**Minimum direct gap and effective electron mass of crystals that contain tin**

The table lists minimum direct gap and effective electron mass for 17 crystals that contain tin. All values were calculated with r2SCAN+D3(BJ) in VASP.

\begin{tabular}{lrrr}
\hline
crystal & structure & minimum direct gap (eV) & electron mass (mₑ) \\
\hline
ZrSn2Se2S4 & C2/m & 0.79 & 1.0 \\
TiSnS4 & P3m1 & 0.83 & 0.9 \\
TiSn3SeS7 & Cm & 0.69 & 0.8 \\
SnBr4 & P2\_1/c & 2.98 & 0.7 \\
Pt2Sn3S10 & C2/m & 1.80 & 0.7 \\
Hf2SnS6 & C2/m & 1.73 & 0.6 \\
MgSn3O4 & P4mm & 2.01 & 0.5 \\
ZnSn5O6 & Pm & 1.93 & 0.4 \\
SnBr2F2 & Cmmm & 1.94 & 0.4 \\
Sn3SeS5 & P3m1 & 1.66 & 0.4 \\
Sn4TeSe4S3 & P3m1 & 1.03 & 0.4 \\
MgSn5O6 & P4mm & 1.65 & 0.4 \\
ZnSn3O4 & I4mm & 2.21 & 0.3 \\
SnSe2 & CdI2 type & 1.48 & 0.3 \\
ZnSnTeSe & P-6m2 & 0.73 & 0.2 \\
ZnSnO3 & R3m & 0.43 & 0.1 \\
MgSnAs2 & I-42d & 1.06 & 0.1 \\
\hline
\end{tabular}

The effective electron mass does not follow the minimum direct gap in any clear way here. The minimum direct gap ranges from 0.43 eV for ZnSnO3 to 2.98 eV for SnBr4.